Computed surface energy and mean nearest-neighbour distance for films with (10-10) faces

For 7 films with (10-10) faces, the surface energy and mean nearest-neighbour distance were calculated with PET-MAD-S 1.6+D3(BJ) in UPET 0.3.1 and are given in the table.

| crystal | crystal structure | film | surface energy (J/m²) | mean nearest-neighbour distance (Å) |
|---|---|---|---|---|
| ZnS(10-10) | wurtzite | 9.8 Å | 0.66 | 2.27 |
| Ca2PbF6(10-10) | P-3m1 | 10.3 Å | 0.83 | 2.28 |
| GaP(10-10) | wurtzite | 6.6 Å | 0.91 | 2.29 |
| LiBr(10-10) | wurtzite | 7.2 Å | 0.28 | 2.43 |
| LiZnSb(10-10) | P6_3mc | 11.6 Å | 1.19 | 2.63 |
| CaLiP(10-10) | P-62m | 12.0 Å | 1.30 | 2.68 |
| CaAgP(10-10) | P-62m | 12.0 Å | 1.35 | 2.69 |

The values of surface energy span from 1.35 J/m² for CaAgP(10-10) down to 0.28 J/m² for LiBr(10-10). The surface energy and the mean nearest-neighbour distance tend to rise together across the table. Ca2PbF6(10-10) has a higher surface energy than LiBr(10-10), 0.83 J/m² against 0.28 J/m². Its mean nearest-neighbour distance is nevertheless smaller, 2.28 Å against 2.43 Å. Averaged over the 3 crystals that contain phosphorus, the surface energy is 1.19 J/m². The remaining crystals average 0.74 J/m².